Density of states near the Fermi level and work function of films with (001) faces

The table lists the density of states near the Fermi level and work function of 12 films with (001) faces. All values were calculated with LDA in VASP 6.6.1. Before these calculations, all structures had been relaxed with PBEsol.

| crystal | crystal structure | film | DOS within 0.2 eV of the Fermi level (states/eV per atom) | work function (eV) |
|---|---|---|---|---|
| TiSi(001) | – | 10 Å, Si at the surface | 0.9 | 4.3 |
| LaMg2Ni(001) | Cmcm | 16.5 Å | 0.6 | 3.4 |
| PdSi(001) | Pnma | 9.1 Å | 0.5 | 4.9 |
| Lu2Sc3As5(001) | – | 14 Å, Lu at the surface | 0.1 | 4.4 |
| Ag(001) | fcc | 6.1 Å | 0.3 | 4.7 |
| HfC(001) | rock salt | 9.2 Å | 0.1 | 4.3 |
| WO2(001) | rutile | 6.7 Å | 0.2 | 4.5 |
| TaW2(001) | Fmmm | 20.2 Å | 0.5 | 5.0 |
| PdSe2(001) | Pa-3 | 9.4 Å | 0.4 | 5.0 |
| V(001) | bcc | 7.4 Å | 1.1 | 4.0 |
| Pt2SiGe(001) | P2_1/c | 3.7 Å | 0.6 | 5.1 |
| AlAu(001) | Pnma | 12.5 Å | 0.3 | 4.5 |

Split the table into two groups. The 3 crystals that contain silicon average 0.7 states/eV per atom in density of states near the Fermi level. The rest average 0.4 states/eV per atom. Compare the density of states near the Fermi level with the work function. No clear pattern connects the two in this table.